Computed values for crystals that contain oxygen: mean nearest-neighbour distance, elastic constant C44 and elastic constant C12

Below are the mean nearest-neighbour distance, elastic constant C44 and elastic constant C12 of 10 crystals that contain oxygen. None of these numbers comes from experiment. They were all calculated in the unnamed code at the PBEsol level.

| crystal | structure | mean nearest-neighbour distance (Å) | C44 (GPa) | C12 (GPa) |
|---|---|---|---|---|
| Ca3SnO | Pm-3m | 2.585 | 54 | 30 |
| KSbO2 | R-3m | 2.462 | 35 | 56 |
| Sc6Al2O | Fm-3m | 2.371 | 66 | 59 |
| BaO | NiAs type | 2.711 | 25 | 67 |
| SrNbO3 | cubic perovskite | 2.175 | 61 | 94 |
| VCdO3 | P4mm | 1.900 | 4 | 99 |
| Sr2HfGeO6 | Fm-3m | 2.089 | 103 | 105 |
| Sr2TiGeO6 | Fm-3m | 2.066 | 130 | 115 |
| Ti6NO2 | P-31m | 2.059 | 107 | 142 |
| RuWO4 | P-42_1m | 1.933 | 106 | 288 |

For Sr2TiGeO6 the elastic constant C44 is 130 GPa. No crystal in the table goes above that. For VCdO3 it is 4 GPa, and none goes below. There is a trend here. As the elastic constant C12 goes up, the elastic constant C44 tends to go up too. Expect some exceptions.

Not every pair follows the trend. For VCdO3 the elastic constant C12 is 99 GPa and the elastic constant C44 is 4 GPa. For Ca3SnO they are 30 GPa and 54 GPa. So VCdO3 has the higher elastic constant C12, but its elastic constant C44 is lower. In this table, 3 crystals contain strontium. Their mean elastic constant C44 is 98 GPa. The remaining crystals average 57 GPa.